Computed formation energy, band gap and mean nearest-neighbour distance for crystals that contain sodium

The values in the table below are the formation energy, band gap and mean nearest-neighbour distance of 7 crystals that contain sodium, calculated with PBEsol using CP2K.

```
crystal	formation energy (eV/atom)	band gap (eV)	mean nearest-neighbour distance (Å)
NaClO4 (P4_2/nmc)	-0.5057	4.577	1.67
NaN3 (R-3m)	-0.1630	3.912	1.53
Na6AsN (P-6m2)	0.0034	0.000	2.65
RbNaMg2F6 (P4/mmm)	-3.1736	6.302	2.16
NaTlF2 (R-3m)	-2.1444	2.515	2.47
NaAgO (half-Heusler)	-0.4946	0.000	2.43
Na2PtH6 (Fm-3m)	-0.4201	3.445	1.85
```

No crystal in the table has a mean nearest-neighbour distance above that of Na6AsN, which is 2.65 Å, or below that of NaN3, which is 1.53 Å. The mean nearest-neighbour distance and the band gap broadly run against each other here, so that a larger mean nearest-neighbour distance usually comes with a smaller band gap. Not every pair fits, though. RbNaMg2F6 has a mean nearest-neighbour distance of 2.16 Å and NaN3 one of 1.53 Å, so RbNaMg2F6 is the one with the larger mean nearest-neighbour distance, and still its band gap of 6.302 eV is larger than the 3.912 eV of NaN3.